A comparison of volume per atom and lattice parameter b across crystals of space group Pm that contain carbon

The table below lists the volume per atom and lattice parameter b of 10 crystals of space group Pm that contain carbon, all calculated with PET-OMAD-S in UPET.

| crystal | volume per atom (Å³) | b (Å) |
|---|---|---|
| Ge3Sn4C | 25.030 | 4.060 |
| Si10GeSn4C | 21.942 | 3.941 |
| Si9GeC2 | 16.243 | 3.546 |
| Si12GeC3 | 16.045 | 3.515 |
| Zr2HfIn3C6 | 13.098 | 3.374 |
| Si3C | 14.771 | 3.370 |
| ZrHfCN | 12.045 | 3.245 |
| Hf2Ti2CN | 13.977 | 3.155 |
| ZrSi5Ge3C3 | 15.316 | 3.034 |
| TiTa2CN2 | 11.114 | 2.873 |

The volume per atom ranges from 11.114 Å³ for TiTa2CN2 up to 25.030 Å³ for Ge3Sn4C. Broadly speaking, the lattice parameter b and the volume per atom rise together, though there are some exceptions. Zr2HfIn3C6 and ZrSi5Ge3C3 are a case where the tendency fails, since Zr2HfIn3C6 has the larger lattice parameter b (3.374 Å compared with 3.034 Å) but a volume per atom that is smaller (13.098 Å³ compared with 15.316 Å³). The mean volume per atom is 18.915 Å³ for the 5 crystals that contain germanium and 13.001 Å³ for all the others.